Using Quantum ESPRESSO 7.5 at the PBE+D3(BJ) level, the electronic permittivity and maximum zone-centre phonon frequency without LO shift were computed for 12 crystals that contain cadmium, and the table below reports them.

```
crystal	structure	electronic relative permittivity	max. phonon at Γ, no LO shift (cm⁻¹)
CdHgI4	P-4m2	5.41	161
CdI2	R-3m	5.34	130
CdHgI2Br2	Pmm2	4.97	172
CdGeBr6	R3	4.81	221
CdCl2	fluorite	4.38	199
CdHgBr4	P-4m2	4.32	188
ZnCdI2Br2	Pmm2	4.30	211
CdBr2	P6_3mc	4.20	177
CdCl2	CdI2 type	3.53	223
ZnCdCl4	P2/m	3.52	246
CdCl2	R-3m	3.47	223
Mg2CdCl6	C2/m	3.11	350
```

Across the table, crystals with a higher electronic permittivity mostly have a lower maximum zone-centre phonon frequency without LO shift, although the link is not strict. The comparison between CdGeBr6 and CdBr2 departs from this pattern, since CdGeBr6 has the higher electronic permittivity, 4.81 against 4.20, while its maximum zone-centre phonon frequency without LO shift is higher, 221 cm⁻¹ against 177 cm⁻¹.